Crystals of space group Fm-3m that contain fluorine: lattice parameter a, Young's modulus and elastic constant C11

Calculations with PBEsol in Quantum ESPRESSO gave lattice parameter a, Young's modulus and elastic constant C11 for 10 crystals of space group Fm-3m that contain fluorine. The results are listed below.

```
crystal     a (Å)  Young's modulus (GPa)  C11 (GPa)
Cs2NaScF6  8.7940                     53       62.2
Cs2SnF6    9.1336                     15       22.5
NaSbF6     8.4272                     23       52.7
Cs2NiF6    8.8440                     20       28.3
K2PdF6     8.2431                     25       33.2
Cs2NaYF6   9.0053                     49       62.3
Cs2GeF6    8.9414                     18       25.8
Cs2NaInF6  8.8697                     52       63.5
Cs2SiF6    8.8393                     19       27.7
Ag2SiF6    7.6501                     25       53.9
```

- Cs2NaScF6 has the highest Young's modulus in the table, 53 GPa. The lowest Young's modulus belongs to Cs2SnF6, with 15 GPa.
- A higher elastic constant C11 mostly goes with a higher Young's modulus.
- Compare NaSbF6 and K2PdF6. For NaSbF6, the elastic constant C11 is 52.7 GPa, for K2PdF6 it is 33.2 GPa. So the elastic constant C11 of NaSbF6 is higher. But the Young's modulus of NaSbF6, 23 GPa, is lower than that of K2PdF6, 25 GPa.
- For the 4 crystals that contain sodium, the Young's modulus averages 44 GPa. For the remaining crystals it averages 20 GPa.
- Series with one element moving down a group: Cs2SiF6 19 GPa, Cs2GeF6 18 GPa, Cs2SnF6 15 GPa. The Young's modulus falls at each step.